Fermi velocity and density of states near the Fermi level in a set of crystals of two elements

This table covers Fermi velocity and density of states near the Fermi level for 10 crystals of two elements. The numbers come from calculations. They were run in VASP with MS2. These calculations used fixed structures. They had been relaxed earlier with PBEsol. The atomic mass column needs no calculation. The formula fixes it.

\begin{tabular}{lrrr}
\hline
crystal & mean atomic mass (u) & mean Fermi velocity (×10⁵ m/s) & DOS within 0.2 eV of the Fermi level (states/eV per atom) \\
\hline
MoN (NiAs type) & 54.98 & 7.2 & 0.5 \\
MoN (WC type) & 54.98 & 6.6 & 0.5 \\
NaIn (Pmmn) & 68.91 & 8.1 & 0.4 \\
ZrCu (Cmcm) & 77.39 & 2.5 & 0.9 \\
LaCu2 (P6/mmm) & 88.67 & 5.4 & 0.6 \\
LaGe2 (P6/mmm) & 94.72 & 5.7 & 0.7 \\
InTe3 (R3m) & 124.40 & 5.7 & 0.6 \\
SbTe3 (R3m) & 126.14 & 7.9 & 0.6 \\
CuAu (P4/mmm) & 130.26 & 10.9 & 0.3 \\
AuSn (NiAs type) & 157.84 & 11.5 & 0.3 \\
\hline
\end{tabular}

- There is an inverse trend here. Where the Fermi velocity is higher, the density of states near the Fermi level is mostly lower.
- SbTe3 and MoN (WC type) break this trend. SbTe3 has the higher Fermi velocity of the two, 7.9 ×10⁵ m/s against 6.6 ×10⁵ m/s. Yet its density of states near the Fermi level is higher: 0.6 states/eV per atom against 0.5 states/eV per atom.
- AuSn has the highest Fermi velocity in the table, at 11.5 ×10⁵ m/s. ZrCu has the lowest, at 2.5 ×10⁵ m/s.